The following 11 crystals that contain lanthanum are listed with their mean nearest-neighbour distance, transverse speed of sound, elastic constant C13 and elastic constant C11, as calculated with PET-MAD-S 1.6 in the program UPET.

| crystal | structure | mean nearest-neighbour distance (Å) | transverse speed of sound (km/s) | C13 (GPa) | C11 (GPa) |
|---|---|---|---|---|---|
| SrLa | WC type | 3.884 | 1.456 | 4 | 30 |
| LaSc2S4Br | P4/mmm | 2.590 | 2.236 | 33 | 86 |
| LaSc2S4Cl | P4/mmm | 2.558 | 2.415 | 35 | 89 |
| LaB2C2 | P4/mbm | 1.803 | 4.240 | 44 | 339 |
| La2Pd2Bi | P4/mbm | 2.931 | 1.646 | 47 | 96 |
| LaGa3Ag | I-4m2 | 2.694 | 2.232 | 57 | 124 |
| La2InAu2Ge | P3m1 | 2.872 | 1.603 | 59 | 115 |
| LaZn3Si2 | P6/mmm | 2.672 | 2.158 | 61 | 124 |
| LaLuV2O8 | I-4m2 | 1.818 | 2.694 | 72 | 210 |
| LaCd2Ru2B | P4/mmm | 2.464 | 2.508 | 89 | 241 |
| La2Pd3IrSi4 | P4mm | 2.606 | 2.269 | 99 | 177 |

The mean nearest-neighbour distance and the transverse speed of sound broadly move in opposite directions: where the mean nearest-neighbour distance is larger, the transverse speed of sound is mostly lower. The trend does not hold everywhere. Compared with La2InAu2Ge, La2Pd2Bi has a larger mean nearest-neighbour distance (2.931 Å against 2.872 Å), but its transverse speed of sound is higher (1.646 km/s against 1.603 km/s). The mean nearest-neighbour distance ranges from 1.803 Å for LaB2C2 to 3.884 Å for SrLa.